Listed below are the density and volume per atom of 6 elemental crystals, as calculated with PBE+MBD using VASP.

```
crystal  structure  density (g/cm³)  volume per atom (Å³)
Ge         diamond             5.18                 23.26
B            Pm-3m             2.75                  6.53
Te          P4/nmm             5.72                 37.04
Te            R-3m             6.60                 32.10
Pb             fcc            11.37                 30.27
C         P6_3/mmc             3.54                  5.64
```

Where the density is higher, the volume per atom is mostly larger too. An exception to this trend is Pb: its density is higher than that of Te (P4/nmm) (11.37 g/cm³ vs 5.72 g/cm³), yet its volume per atom is smaller (30.27 Å³ vs 37.04 Å³).

The density is given by the mean atomic mass divided by the volume per atom. With the mass in u and the volume in Å³, multiplication by 1.6605 gives the density in g/cm³. The volume per atom is largest for Te (P4/nmm) (37.04 Å³) and smallest for C (5.64 Å³).